**Volume per atom and density in a set of crystals of space group Pm-3n**

Here we look at 8 crystals of space group Pm-3n. Their volume per atom and density were calculated with PBEsol, using VASP, and are given in the table. We did not need any calculation for the mean atomic mass, because it comes straight from the formula.

\begin{tabular}{lrrr}
\hline
crystal & volume per atom (Å³) & density (g/cm³) & mean atomic mass (u) \\
\hline
Be & 8.01 & 1.9 & 9.0 \\
Ba & 59.03 & 3.9 & 137.3 \\
V & 13.23 & 6.4 & 50.9 \\
Sb & 26.59 & 7.6 & 121.8 \\
Nb3O & 14.72 & 8.3 & 73.7 \\
Mo & 15.62 & 10.2 & 96.0 \\
Bi & 30.81 & 11.3 & 209.0 \\
Ir & 14.66 & 21.8 & 192.2 \\
\hline
\end{tabular}

The volume per atom ranges from 8.01 Å³ for Be up to 59.03 Å³ for Ba. Crystals with a higher mean atomic mass mostly also have a larger volume per atom. This does not hold for Ir and Sb, though: the mean atomic mass of Ir is higher (192.2 u compared with 121.8 u), yet its volume per atom is smaller than that of Sb (14.66 Å³ compared with 26.59 Å³).